The table below lists 6 crystals of space group P-4m2 that contain carbon together with their maximum zone-centre phonon frequency without LO shift, Young's modulus, elastic constant C13 and elastic constant C44, all of which were calculated with SevenNet-l3i5 in SevenNet.

```
crystal      max. phonon at Γ, no LO shift (cm⁻¹)  Young's modulus (GPa)  C13 (GPa)  C44 (GPa)
GeSnC14                                   1067.34                    426      177.3        232
TaSiC2                                     724.49                    126      153.2         36
NbSiC2                                     742.97                    117      146.1         30
Zr3Ti3In2C2                                562.55                    150       80.2         40
GeSn2C                                     404.69                     41       63.5         20
GePb2C                                     429.60                     37       38.1         15
```

The elastic constant C13 ranges from 38.1 GPa for GePb2C up to 177.3 GPa for GeSnC14, so these two crystals mark the lowest and the highest elastic constant C13 in the table. A general trend links the two properties, in that a higher maximum zone-centre phonon frequency without LO shift usually comes with a higher elastic constant C13. Compare NbSiC2 with TaSiC2: NbSiC2 has the higher maximum zone-centre phonon frequency without LO shift, 742.97 cm⁻¹ against 724.49 cm⁻¹, while its elastic constant C13 of 146.1 GPa is lower than the 153.2 GPa of TaSiC2.